### Density of states near the Fermi level, Fermi velocity and density across crystals that contain indium

This table covers 8 crystals that contain indium. Their density of states near the Fermi level, Fermi velocity and density were calculated in Quantum ESPRESSO 7.5 at the PW91 level. Unlike the other columns, the mean atomic mass follows directly from the formula.

```
crystal  structure  mean atomic mass (u)  DOS within 0.2 eV of the Fermi level (states/eV per atom)  mean Fermi velocity (×10⁵ m/s)  density (g/cm³)
InIr     CsCl type                153.52                                                        0.6                           3.207           14.843
TiIn        P4/mmm                 81.34                                                        0.8                           3.532            7.037
InRu     CsCl type                107.94                                                        1.1                           3.692           10.643
InRh     CsCl type                108.86                                                        0.6                           3.771           10.693
Li2InRh      F-43m                 57.90                                                        0.4                           7.341            6.094
InTe     rock salt                121.21                                                        0.5                           9.318            6.515
InPt     CsCl type                154.95                                                        0.4                           9.658           14.127
InCu     CsCl type                 89.18                                                        0.4                          11.257            8.320
```

On the whole, entries whose density of states near the Fermi level is higher show a lower Fermi velocity. Compare InRu and InIr: InRu has the higher density of states near the Fermi level, 1.1 states/eV per atom against 0.6 states/eV per atom, yet its Fermi velocity of 3.692 ×10⁵ m/s is higher than the 3.207 ×10⁵ m/s found for InIr.